We run the unnamed code with r2SCAN on 10 films with (100) faces that contain oxygen and report their calculated minimum direct gap, electron affinity, surface energy and ionisation energy in the table.

```
crystal          crystal structure    film  minimum direct gap (eV)  electron affinity (eV)  surface energy (J/m²)  ionisation energy (eV)
SiO2(100)                   rutile  10.6 Å                     5.62                   3.385                    1.3                   9.007
PbO2(100)                     Pbcn  10.1 Å                     0.50                   7.586                    1.3                   8.054
ZrHf3O8(100)                  Cmmm  10.3 Å                     3.15                   4.149                    1.3                   7.206
LaTaSiGeO8(100)              I-4m2   3.5 Å                     2.37                   4.588                    1.0                   6.957
TiWO5(100)                  Pmn2_1   9.4 Å                     1.88                   5.333                    0.8                   6.844
Sr2ZrTiO6(100)                I4/m   8.5 Å                     3.36                   2.901                    1.2                   6.261
BaZrO3(100)                 I4/mcm  11.9 Å                     4.11                   2.116                    1.3                   6.160
Na3VO4(100)                  I-42m   5.0 Å                     3.42                   1.421                    0.8                   4.843
ThAgPO(100)                 P4/nmm   4.0 Å                     0.48                   3.591                    1.2                   4.062
Ba2ZrO4(100)                I4/mmm  10.4 Å                     3.30                   0.771                    1.0                   3.859
```

The table places PbO2(100) at the top in electron affinity, with 7.586 eV, and Ba2ZrO4(100) at the bottom, with 0.771 eV. Crystals with a larger minimum direct gap mostly have a smaller electron affinity. SiO2(100) and Ba2ZrO4(100) run against this tendency: SiO2(100) has the larger minimum direct gap of the two (5.62 eV against 3.30 eV), yet its electron affinity, 3.385 eV, is larger than that of Ba2ZrO4(100), 0.771 eV. Splitting the table, we find a mean electron affinity of 2.484 eV for the 4 crystals that contain zirconium and of 4.317 eV for all others.